Results for crystals that contain lead: bulk modulus, maximum zone-centre phonon frequency without LO shift and transverse speed of sound

This table records the bulk modulus, maximum zone-centre phonon frequency without LO shift and transverse speed of sound obtained for 10 crystals that contain lead. All values were calculated with r2SCAN in VASP 6.6.1.

| crystal | structure | bulk modulus (GPa) | max. phonon at Γ, no LO shift (cm⁻¹) | transverse speed of sound (km/s) |
|---|---|---|---|---|
| Si2SnPbO8 | Cmmm | 239 | 825.4 | 4.13 |
| MoPbO3 | cubic perovskite | 206 | 567.4 | 2.41 |
| HfPbO3 | cubic perovskite | 186 | 569.3 | 3.06 |
| Ba2TiPbO6 | Fm-3m | 150 | 734.6 | 3.49 |
| PtPb | NiAs type | 108 | 162.0 | 1.51 |
| TiPbBi2O6 | R3 | 84 | 616.3 | 1.19 |
| Si6SnPb | R3m | 74 | 447.6 | 3.30 |
| ThPb3 | Cu3Au type | 64 | 102.4 | 1.25 |
| Ca3PbO | Pm-3m | 58 | 294.6 | 3.16 |
| CaPb3 | Cu3Au type | 43 | 149.8 | 1.39 |

Of all entries, the bulk modulus of Si2SnPbO8 was highest (239 GPa), and that of CaPb3 was lowest (43 GPa). Crystals with a higher maximum zone-centre phonon frequency without LO shift mostly had a higher bulk modulus as well. One exception was Ba2TiPbO6: its maximum zone-centre phonon frequency without LO shift was higher than that of MoPbO3 (734.6 cm⁻¹ against 567.4 cm⁻¹), yet its bulk modulus was lower (150 GPa against 206 GPa). The mean bulk modulus was 154 GPa for the 6 crystals that contain oxygen, and 72 GPa for the rest.

The calculations did not settle whether every crystal listed can be made. Some are known only on paper.